### Results for point defects in crystals that contain zirconium: change in volume per atom, distance to the site's neighbours and gap between filled and empty levels

The following 15 point defects in crystals that contain zirconium were calculated with r2SCAN in the unnamed plane-wave code, and the table gives their change in volume per atom, distance to the site's neighbours and gap between filled and empty levels.

| crystal | crystal structure | defect | change in volume (%) | mean distance to neighbours (Å) | gap between filled and empty levels (eV) |
|---|---|---|---|---|---|
| ZrSiO4 | I4_1/a | Ge-doped, cell of 48 atoms | 0.822 | 1.7525 | 4.7 |
| ZrTi3O8 | C222 | N-doped, cell of 36 atoms | 0.344 | 2.0767 | 1.4 |
| ZrHf2TiO8 | I-4 | Nb-doped, cell of 24 atoms | -0.754 | 2.1716 | 1.0 |
| LiZrAlPd | F-43m | Hf-doped, cell of 32 atoms | -0.252 | 2.7325 | 0.9 |
| ZrHfTi2O8 | Cmm2 | 12.5% V | -0.310 | 1.9567 | 0.9 |
| ZrHf3O8 | Amm2 | Y-doped, cell of 24 atoms | 3.243 | 2.2795 | 0.5 |
| ZrZnN2 | P3m1 | Ge-doped, cell of 36 atoms | 3.147 | 2.5332 | 0.5 |
| ZrSe2 | P2_1/c | 6.25% Nb | -0.224 | 2.7033 | 0.4 |
| ZrSeF2 | P4/mmm | Nb-doped, cell of 32 atoms | -0.512 | 2.0981 | 0.3 |
| ZrO2 | I4_1/amd | 5% F | 0.755 | 2.2500 | 0.0 |
| Ba4Zr3O10 | I4/mmm | P-doped, cell of 34 atoms | 3.962 | 2.6824 | 0.0 |
| Zr2InPd2Sb | I-42d | Cu-doped, cell of 24 atoms | -0.772 | 2.7184 | 0.0 |
| ZrSO | P4/nmm | Lu-doped, cell of 24 atoms | 1.179 | 2.2607 | 0.0 |
| Zr3HfO8 | Pmm2 | Sc-doped, cell of 24 atoms | -0.190 | 2.0911 | 0.0 |
| Zr2SN2 | P6_3/mmc | 12.5% As | 0.782 | 3.0217 | 0.0 |

Of the crystals listed, P-doped Ba4Zr3O10 has the largest change in volume per atom, at 3.962 %, and Cu-doped Zr2InPd2Sb the smallest, at -0.772 %. The gap between filled and empty levels and the change in volume per atom show no consistent trend with respect to each other here.